Here are 9 mercury-doped crystals that contain sulfur, each with its change in volume per atom and distance to the site's neighbours. The numbers come from calculations with Stillinger-Weber, run in LAMMPS 22 Jul 2025.

\begin{tabular}{lrrrr}
\hline
crystal & crystal structure & defect & change in volume (\%) & mean distance to neighbours (Å) \\
\hline
Zn4SeS3 & R3m & Hg-doped, cell of 32 atoms & 1.7 & 2.50 \\
ZnS & P6\_3mc & Hg-doped, cell of 48 atoms & 1.4 & 2.49 \\
Zn4Cd2Te3S3 & Cm & Hg-doped, cell of 36 atoms & 0.0 & 2.63 \\
CdS & I-4m2 & Hg-doped, +2\% biaxial strain in the (001) plane, cell of 32 atoms & -0.1 & 2.57 \\
Zn2Cd2SeS3 & R3m & Hg-doped, cell of 48 atoms & 0.1 & 2.51 \\
Zn3CdS4 & P-43m & Hg-doped, cell of 32 atoms & 1.3 & 2.51 \\
ZnCd2S3 & P3m1 & Hg-doped, cell of 24 atoms & 0.2 & 2.51 \\
Cd2SeS & P3m1 & Hg-doped, −2.4\% biaxial strain in the (0001) plane, cell of 36 atoms & 0.1 & 2.58 \\
CdZnS2 & P3m1 & Hg-doped, cell of 32 atoms & 0.1 & 2.50 \\
\hline
\end{tabular}

In most cases, the crystals with the larger distance to the site's neighbours show the smaller change in volume per atom. The tendency does not hold for Hg-doped Zn3CdS4 and Hg-doped CdZnS2. Of the two, Hg-doped Zn3CdS4 has the larger distance to the site's neighbours, at 2.51 Å compared with 2.50 Å. But its change in volume per atom of 1.3 % is larger than the 0.1 % of Hg-doped CdZnS2. At the top of the distance to the site's neighbours scale sits Hg-doped Zn4Cd2Te3S3, with 2.63 Å. At the bottom sits Hg-doped ZnS, with 2.49 Å.